Calculated with MACE-MPA-0+D3(BJ) in MACE, the mean nearest-neighbour distance and surface energy of 10 films that contain aluminium are collected in the table below.

```
crystal,crystal structure,film,mean nearest-neighbour distance (Å),surface energy (J/m²)
Al4GeO8(001),C2/m,22.7 Å,1.80,1.644
TaAlN2O(010),Cc,9.2 Å,1.81,1.611
Ga3AlN4(010),Cm,6.3 Å,1.87,2.081
ScAlMgO4(11-20),R3m,8.1 Å,1.90,1.549
YScAlN3(11-20),P3m1,6.3 Å,1.99,2.154
ScAlN2(110),P4/mmm,4.3 Å,2.04,1.428
Al2GaAsP2(11-20),P3m1,3.9 Å,2.33,0.919
Al3As2P(010),Imm2,17.9 Å,2.38,0.879
AlInP2(11-20),R3m,10.1 Å,2.39,0.905
Al3Sb2As(11-20),P3m1,8.5 Å,2.54,0.718
```

At the top of the mean nearest-neighbour distance range sits Al3Sb2As(11-20) with 2.54 Å. At the bottom is Al4GeO8(001) with 1.80 Å. Surface energy and mean nearest-neighbour distance tend to move in opposite directions here, with some exceptions. Against the tendency, YScAlN3(11-20) shows a higher surface energy than TaAlN2O(010) (2.154 J/m² vs. 1.611 J/m²), while its mean nearest-neighbour distance is larger (1.99 Å vs. 1.81 Å).